Each row of the table is one of 18 films with (100) faces that contain phosphorus. The columns give the band gap and ionisation energy from PBEsol calculations. VASP 6.6.1 was used for all of them.

```
crystal           crystal structure                   film  band gap (eV)  ionisation energy (eV)
Al3AsP2(100)                   Imm2                  5.9 Å          0.300                   5.516
Ca4SbPO(100)                   I4mm                  9.1 Å          0.314                   2.640
In3As2P(100)                  I-4m2                  6.4 Å          0.376                   4.979
Ga5SbP4(100)                  I-4m2                  7.9 Å          0.471                   4.644
Al2Ga3Sb4P(100)                Imm2                  4.2 Å          0.532                   4.845
Ga5SbAs2P2(100)               I-4m2                  8.0 Å          0.540                   4.638
In5As4P(100)                    I-4                 19.1 Å          0.564                   4.425
In5P3N2(100)                   Imm2                  5.8 Å          0.635                   5.048
Al4GaP5(100)                    I-4                 17.3 Å          0.856                   5.578
Sr2Zn2AsPF2(100)                  –  8 Å, P at the surface          1.163                   3.645
GaIn4As4P(100)                I-4m2                  4.2 Å          1.167                   5.107
In2PN(100)                   Pmn2_1                  3.8 Å          1.539                   5.471
LiMnPO4(100)                    I-4                 12.1 Å          1.582                   5.509
Ga5As3P2(100)                  Imm2                  3.9 Å          1.617                   5.349
GaAlP2(100)                  Pmn2_1                  7.7 Å          1.804                   5.718
Al2GaAs2P(100)                 Imm2                  4.0 Å          1.813                   5.558
Li3PS4(100)                   I-42m                  8.3 Å          2.050                   5.753
TaPO5(100)                   P4/nmm                 16.2 Å          2.623                   7.667
```

A higher ionisation energy usually means a larger band gap in this table. The link is a tendency, not an exact one. Al3AsP2(100) and Sr2Zn2AsPF2(100) do not fit the tendency. Al3AsP2(100) has a higher ionisation energy (5.516 eV, against 3.645 eV for Sr2Zn2AsPF2(100)). Its band gap is smaller all the same (0.300 eV, against 1.163 eV). We see the same break with Al4GaP5(100) and Ga5As3P2(100). For Al4GaP5(100), the ionisation energy is 5.578 eV. For Ga5As3P2(100), it is 5.349 eV. So Al4GaP5(100) has the higher ionisation energy of the two. Still, its band gap is smaller: 0.856 eV for Al4GaP5(100) and 1.617 eV for Ga5As3P2(100). The ionisation energy of Al3AsP2(100) is 5.516 eV, and that of LiMnPO4(100) is 5.509 eV. These are close. The band gap is not: 0.300 eV for Al3AsP2(100), 1.582 eV for LiMnPO4(100).